# Sheets that contain iodine: calculated electron affinity, minimum direct gap and ionisation energy

The table below lists the calculated electron affinity, minimum direct gap and ionisation energy of 13 sheets that contain iodine. All values were obtained with HSE06@PBE in GPAW. The calculations start from structures that had already been relaxed with r2SCAN+D3(BJ).

```
crystal           form  electron affinity (eV)  minimum direct gap (eV)  ionisation energy (eV)
LaI3          2 layers                     2.4                      5.0                     7.3
LaIO          2 layers                     1.9                      5.3                     7.1
Mg4I5Br3  single layer                     2.3                      4.7                     7.0
MgI2          4 layers                     2.4                      4.9                     7.0
BiI3          2 layers                     3.7                      3.2                     6.9
Cd2I3Cl       3 layers                     4.0                      2.9                     6.9
MgZnI4        2 layers                     3.9                      3.2                     6.8
PbI2          4 layers                     3.7                      2.9                     6.6
ZnI2      single layer                     2.8                      3.9                     6.6
YSbI6         2 layers                     3.2                      3.4                     6.6
HgI2          3 layers                     4.3                      2.3                     6.6
BiSbI6        3 layers                     3.8                      2.6                     6.5
SbI3          2 layers                     3.7                      2.8                     6.4
```

There is a broad tendency for the electron affinity to be smaller in crystals whose minimum direct gap is larger. An exception is MgZnI4: its minimum direct gap is larger than that of SbI3 (3.2 eV against 2.8 eV), yet its electron affinity is larger (3.9 eV against 3.7 eV).

The same kind of exception also appears for Cd2I3Cl and BiSbI6, where the larger minimum direct gap belongs to Cd2I3Cl (2.9 eV against 2.6 eV) and yet the electron affinity of Cd2I3Cl is larger, at 4.0 eV compared with 3.8 eV for BiSbI6. The values of the minimum direct gap span from 2.3 eV, found for HgI2, to 5.3 eV, found for LaIO. The 3 crystals that contain antimony have a mean minimum direct gap of 2.9 eV, while the others average 3.8 eV.